Below are the band gap and volume per atom of 17 crystals of 5 elements. All values come from PBEsol calculations run in the unnamed plane-wave code.

| crystal | band gap (eV) | volume per atom (Å³) |
|---|---|---|
| CoNiIrRuSi8 (P2/m) | 0.00 | 13.852 |
| Zn2CdHg3Te3S3 (Cm) | 0.00 | 27.453 |
| Ni2PdIrSi2Ge2 (Pm) | 0.00 | 13.788 |
| Co2NiCu8Ag4Rh (P4mm) | 0.00 | 12.698 |
| ZnCu2GeTeSe3 (P1) | 0.00 | 22.615 |
| Hf2Ti2NbC4N (Imm2) | 0.00 | 10.980 |
| ZrHf2TiC2N2 (P4/mmm) | 0.00 | 11.470 |
| LaYCd4Co4As4 (Pm) | 0.00 | 17.706 |
| Ni2Pt4IrRuSi8 (Cm) | 0.00 | 13.864 |
| YTlAgAuO4 (P-6m2) | 0.00 | 16.202 |
| HfTi2Nb3CN5 (Cm) | 0.00 | 10.404 |
| AlGa2InSbAs3 (Pm) | 0.22 | 25.417 |
| Zn2CdSn3Se3S3 (P31m) | 0.46 | 27.981 |
| SrCaTiPtO6 (I-4) | 0.98 | 11.604 |
| ZrSiGeSnO8 (P-1) | 2.38 | 10.395 |
| HfTiSiSnO8 (I-4m2) | 2.69 | 11.329 |
| Sr4Zr2HfTiO12 (P4/m) | 2.81 | 13.159 |

Ranked by volume per atom, Zn2CdSn3Se3S3 stands at the top with 27.981 Å³ and ZrSiGeSnO8 at the bottom with 10.395 Å³. Across these crystals, band gap does not follow volume per atom in any obvious way.

Of the crystals listed, 3 contain zinc. Their mean volume per atom is 26.016 Å³, while the remaining ones average 13.776 Å³. The volume per atom of ZrHf2TiC2N2 (11.470 Å³) is close to that of HfTiSiSnO8 (11.329 Å³), but the band gap is not: 0.00 eV compared with 2.69 eV.